The effective electron mass and effective hole mass given here for 13 crystals that contain oxygen are computed values. They come from PBEsol calculations carried out with CP2K. Structural relaxation was done separately, using r2SCAN. The mean atomic mass is derived from the formula of each crystal. It is not an output of the calculations.

| crystal | structure | mean atomic mass (u) | electron mass (mₑ) | hole mass (mₑ) |
|---|---|---|---|---|
| Ge3SnO8 | C2/m | 38.7 | 0.20 | 1.35 |
| Ga2O3 | P-3m1 | 37.5 | 0.26 | 0.78 |
| SrMgO2 | Cmcm | 36.0 | 0.34 | 1.13 |
| InPO4 | I4_1/amd | 35.0 | 0.35 | 3.00 |
| Hf2SiGeO8 | Imm2 | 48.8 | 0.41 | 1.67 |
| SnSiO4 | P321 | 35.1 | 0.50 | 1.52 |
| BaTiO3 | cubic perovskite | 46.6 | 0.54 | 1.06 |
| Ba2HfTiO6 | P4/mmm | 59.7 | 0.63 | 1.20 |
| TiO2 | fluorite | 26.6 | 0.67 | 0.56 |
| HfMoN2O2 | C2/m | 55.7 | 0.71 | 1.80 |
| Sc2O3 | P-3m1 | 27.6 | 0.90 | 0.79 |
| Sc2O3 | Pbcn | 27.6 | 1.38 | 1.34 |
| Mn3WO6 | R-3 | 44.5 | 1.62 | 2.12 |

Of all crystals listed, Mn3WO6 has the largest effective electron mass (1.62 mₑ). Ge3SnO8 has the smallest effective electron mass (0.20 mₑ). Mean atomic mass and effective electron mass show no clear relation in this table. Whether every crystal listed here can be made is not shown by these calculations. Some are known only on paper.